# Table of longitudinal speed of sound, elastic constant C44 and lattice parameter a for crystals of the CsCl type

For 15 crystals of the CsCl type, the longitudinal speed of sound, elastic constant C44 and lattice parameter a were calculated with PET-OMat-S, using UPET, and are collected in the table. No calculation is involved in the mean atomic mass, which is fixed by the formula.

| crystal | mean atomic mass (u) | longitudinal speed of sound (km/s) | C44 (GPa) | a (Å) |
|---|---|---|---|---|
| LaMg | 81.61 | 3.473 | 32 | 3.97 |
| LaIn | 126.86 | 3.126 | 34 | 3.96 |
| CaCd | 76.24 | 3.367 | 24 | 3.85 |
| LaAg | 123.39 | 3.178 | 19 | 3.83 |
| YAg | 98.39 | 3.872 | 31 | 3.64 |
| ScAg | 76.41 | 4.150 | 41 | 3.44 |
| MgAg | 66.09 | 4.105 | 47 | 3.33 |
| LiHg | 103.77 | 2.597 | 25 | 3.33 |
| NbW | 138.37 | 4.738 | 44 | 3.25 |
| HfCu | 121.02 | 3.700 | 46 | 3.23 |
| ScRu | 73.01 | 5.175 | 37 | 3.21 |
| InNi | 86.76 | 4.224 | 57 | 3.15 |
| RuGe | 86.85 | 5.298 | 41 | 3.04 |
| TiNi | 53.28 | 5.504 | 48 | 3.00 |
| FeRh | 79.38 | 5.118 | 108 | 3.00 |

In general, the longitudinal speed of sound is lower where the lattice parameter a is larger. An exception is seen for LaMg and LiHg: LaMg has the larger lattice parameter a of the two (3.97 Å against 3.33 Å), yet its longitudinal speed of sound is higher (3.473 km/s against 2.597 km/s).